We ran QSGW in VASP 6.6.1 on 9 crystals that contain aluminium. What came out is the band gaps you see in the table. The structures weren't relaxed with the same method. That was done beforehand with PBEsol. The mean atomic mass is just the formula, worked out. No calculation needed.

```json
[
  {"crystal": "ZnAlCdAgS4", "structure": "I-4", "band gap (eV)": 3.495, "mean atomic mass (u)": 55.1},
  {"crystal": "AlGaAsP", "structure": "Pmm2", "band gap (eV)": 2.139, "mean atomic mass (u)": 50.7},
  {"crystal": "LaAl2BiO6", "structure": "P-3m1", "band gap (eV)": 4.215, "mean atomic mass (u)": 49.8},
  {"crystal": "Zn2AlAgS4", "structure": "I-42m", "band gap (eV)": 3.937, "mean atomic mass (u)": 49.2},
  {"crystal": "Al3AsP2", "structure": "P3m1", "band gap (eV)": 2.346, "mean atomic mass (u)": 36.3},
  {"crystal": "LaScAl2O6", "structure": "P-3m1", "band gap (eV)": 6.651, "mean atomic mass (u)": 33.4},
  {"crystal": "Sc2AlB3N6", "structure": "P31m", "band gap (eV)": 4.100, "mean atomic mass (u)": 19.4},
  {"crystal": "ScAl2B3N6", "structure": "P31m", "band gap (eV)": 5.590, "mean atomic mass (u)": 17.9},
  {"crystal": "AlBN2", "structure": "P3m1", "band gap (eV)": 6.467, "mean atomic mass (u)": 16.5}
]
```

The mean atomic mass and the band gap mostly pull in opposite directions. The crystals with the higher mean atomic mass tend to have the smaller band gap. Here's an exception. The mean atomic mass of LaAl2BiO6, 49.8 u, is higher than the 36.3 u of Al3AsP2. Even so, the band gap of LaAl2BiO6 is larger: 4.215 eV, where Al3AsP2 has 2.346 eV. Put LaScAl2O6 and ScAl2B3N6 side by side as well. Mean atomic mass: 33.4 u for LaScAl2O6, 17.9 u for ScAl2B3N6. So LaScAl2O6 is the one with the higher mean atomic mass. Band gap: 6.651 eV for LaScAl2O6, 5.590 eV for ScAl2B3N6. Here the band gap of LaScAl2O6 is the larger one. The band gap runs from 2.139 eV for AlGaAsP up to 6.651 eV for LaScAl2O6. Split the table. The 3 crystals that contain scandium have a mean band gap of 5.447 eV. The others have 3.766 eV.